This table contains 7 crystals of space group R3m that contain carbon together with their elastic constant C13, density, volume per atom and lattice parameter c, each calculated with PBEsol as implemented in GPAW.

```json
[
  {"crystal": "Ga2CS", "C13 (GPa)": 40, "density (g/cm³)": 4.7, "volume per atom (Å³)": 16.264, "c (Å)": 18.362},
  {"crystal": "ZnSiCS", "C13 (GPa)": 64, "density (g/cm³)": 4.1, "volume per atom (Å³)": 13.863, "c (Å)": 17.645},
  {"crystal": "VInC2", "C13 (GPa)": 91, "density (g/cm³)": 5.8, "volume per atom (Å³)": 13.626, "c (Å)": 16.295},
  {"crystal": "TiTaC", "C13 (GPa)": 120, "density (g/cm³)": 10.0, "volume per atom (Å³)": 13.274, "c (Å)": 14.483},
  {"crystal": "TaSiC2", "C13 (GPa)": 110, "density (g/cm³)": 7.9, "volume per atom (Å³)": 12.196, "c (Å)": 16.577},
  {"crystal": "TiSiC2", "C13 (GPa)": 103, "density (g/cm³)": 3.6, "volume per atom (Å³)": 11.632, "c (Å)": 16.005},
  {"crystal": "MoSiC2", "C13 (GPa)": 122, "density (g/cm³)": 5.4, "volume per atom (Å³)": 11.480, "c (Å)": 16.638}
]
```

The highest elastic constant C13 in the table is found for MoSiC2, with 122 GPa. The lowest elastic constant C13 is that of Ga2CS, with 40 GPa. With some exceptions, the crystals with a higher elastic constant C13 are those with a smaller volume per atom. TiTaC and TiSiC2 do not follow this trend. TiTaC has the higher elastic constant C13 (120 GPa against 103 GPa), but its volume per atom is larger (13.274 Å³ against 11.632 Å³).